# Mean nearest-neighbour distance and surface energy of films that contain boron

The table covers 13 films that contain boron. Each row gives the mean nearest-neighbour distance and surface energy as calculated with PET-OMat-S in UPET.

| crystal | crystal structure | film | mean nearest-neighbour distance (Å) | surface energy (J/m²) |
|---|---|---|---|---|
| Al2B3N5(100) | C2 | 6.3 Å | 1.54 | 2.09 |
| CaB6(110) | Pm-3m | 14.7 Å | 1.86 | 2.79 |
| EuB6(110) | Pm-3m | 5.8 Å | 1.87 | 2.62 |
| SrB6(110) | Pm-3m | 14.7 Å | 1.89 | 2.65 |
| ScBC(11-20) | P6_3/mmc | 7.3 Å | 1.90 | 1.95 |
| CoNiB2(010) | Pmc2_1 | 7.8 Å | 1.91 | 2.15 |
| FeNiB2(010) | Amm2 | 4.4 Å | 1.93 | 2.84 |
| V2B3(001) | Cmcm | 8.9 Å | 1.93 | 3.64 |
| CrB(001) | Cmcm | 14.5 Å | 1.95 | 3.89 |
| Mn2AlB2(100) | Cmmm | 7.2 Å | 2.00 | 3.01 |
| ThWB4(010) | Cmmm | 9.6 Å | 2.04 | 2.04 |
| AlGa2B2P5(11-20) | R3m | 7.2 Å | 2.13 | 0.57 |
| InBBiAs(11-20) | R3m | 6.2 Å | 2.28 | 0.40 |

For this set, knowing the mean nearest-neighbour distance tells you little about the surface energy. CrB(001) has the highest surface energy in the table at 3.89 J/m², and InBBiAs(11-20) the lowest surface energy at 0.40 J/m². Compare CoNiB2(010) and V2B3(001): almost equal in mean nearest-neighbour distance (1.91 Å vs. 1.93 Å), yet the surface energy differs clearly (2.15 J/m² vs. 3.64 J/m²).